## Table: band gap and ionisation energy for films with (100) faces

For 14 films with (100) faces, the band gap and ionisation energy were computed with PBE+D3(BJ) in VASP. The table shows them. The geometries come from a prior relaxation with PBEsol.

| crystal | crystal structure | film | band gap (eV) | ionisation energy (eV) |
|---|---|---|---|---|
| SiO2(100) | Pna2_1 | 5.1 Å | 5.7 | 8.39 |
| GeO2(100) | rutile | 13.3 Å | 2.0 | 8.30 |
| Cd3Te2Se(100) | I-4m2 | 4.5 Å | 1.8 | 5.35 |
| Li3SbO4(100) | I4/mmm | 10.4 Å | 1.8 | 5.76 |
| Bi2SO2(100) | I4/mmm | 7.6 Å | 1.7 | 4.91 |
| Rb2S3(100) | Cmc2_1 | 3.7 Å | 1.7 | 4.57 |
| ZnCd4Se3S2(100) | Imm2 | 8.3 Å | 1.7 | 5.81 |
| SiGeO4(100) | Pmn2_1 | 8.4 Å | 1.1 | 6.86 |
| Ga2In3SbAs4(100) | Imm2 | 4.2 Å | 1.0 | 4.88 |
| Ga3SbAs2(100) | I-4m2 | 4.1 Å | 1.0 | 4.82 |
| Ga2BSb2As(100) | Imm2 | 4.0 Å | 0.9 | 4.76 |
| ZnHg2Te2Se(100) | Imm2 | 6.6 Å | 0.8 | 4.99 |
| Be2Cd3TeS4(100) | I-4m2 | 7.7 Å | 0.7 | 4.38 |
| Si2GeC(100) | Pmn2_1 | 8.5 Å | 0.3 | 4.77 |

There is a tendency for the band gap to be larger in crystals whose ionisation energy is higher. ZnHg2Te2Se(100) and Rb2S3(100) go against this. The ionisation energy of ZnHg2Te2Se(100) is higher (4.99 eV against 4.57 eV), but its band gap is smaller (0.8 eV against 1.7 eV).